# Maximum gap near the Fermi level and distance to the site's neighbours of point defects in crystals that contain gallium

For 8 point defects in crystals that contain gallium we calculated the maximum gap near the Fermi level and distance to the site's neighbours with PBE in VASP 6.6.1, and the results are gathered in the table below.

| crystal | crystal structure | defect | max. gap near the Fermi level (eV) | mean distance to neighbours (Å) |
|---|---|---|---|---|
| Al5GaN6 | Cm | 8.33% O | 3.123 | 1.978 |
| AlGaO3 | Cm | 16.7% Ge | 2.218 | 1.903 |
| AlGa2N3 | P3m1 | Si-doped, cell of 24 atoms | 2.149 | 1.797 |
| Al3Ga2InN6 | Cm | Mg-doped, cell of 24 atoms | 1.905 | 2.041 |
| GaP | zinc blende | 12.5% Se | 0.884 | 2.561 |
| AlGaIn2N4 | Pm | Zn-doped, cell of 32 atoms | 0.584 | 2.114 |
| LiGaAsI | R3m | 25% Cd | 0.445 | 2.848 |
| GaInS3 | Cm | 16.7% Cd | 0.404 | 2.695 |

Looking at the distance to the site's neighbours, the values span from 1.797 Å for Si-doped AlGa2N3 to 2.848 Å for LiGaAsI with 25% Cd. Crystals with a larger distance to the site's neighbours mostly have a smaller maximum gap near the Fermi level, although the trend is not strict. Al5GaN6 with 8.33% O and Si-doped AlGa2N3 break the pattern: Al5GaN6 with 8.33% O has the larger distance to the site's neighbours of the two (1.978 Å versus 1.797 Å), and still its maximum gap near the Fermi level (3.123 eV) is larger than that of Si-doped AlGa2N3 (2.149 eV).